## Calculated density of states near the Fermi level, mean nearest-neighbour distance and density for crystals of space group R-3m

Using GPAW 26.7.0 and RPBE, I worked out the density of states near the Fermi level, mean nearest-neighbour distance and density of 6 crystals of space group R-3m. The results are gathered in the table. I include the mean atomic mass for reference. It depends only on the formula.

| crystal | DOS within 0.2 eV of the Fermi level (states/eV per atom) | mean atomic mass (u) | mean nearest-neighbour distance (Å) | density (g/cm³) |
|---|---|---|---|---|
| IrMo | 0.84 | 144.1 | 2.7672 | 15.753 |
| Li3Al2 | 0.20 | 15.0 | 2.7598 | 1.485 |
| NbMo | 0.93 | 94.4 | 2.7554 | 8.932 |
| WMo | 0.79 | 139.9 | 2.7387 | 14.010 |
| CuIr | 1.25 | 127.9 | 2.6747 | 15.460 |
| SiSn | 0.21 | 73.4 | 2.5976 | 4.271 |

The density of states near the Fermi level and the density largely move in step: the higher the one, the higher the other, as a rule. NbMo and IrMo break the pattern. With 0.93 states/eV per atom, NbMo has the higher density of states near the Fermi level (against 0.84 states/eV per atom for IrMo), while its density of 8.932 g/cm³ is lower than the 15.753 g/cm³ of IrMo.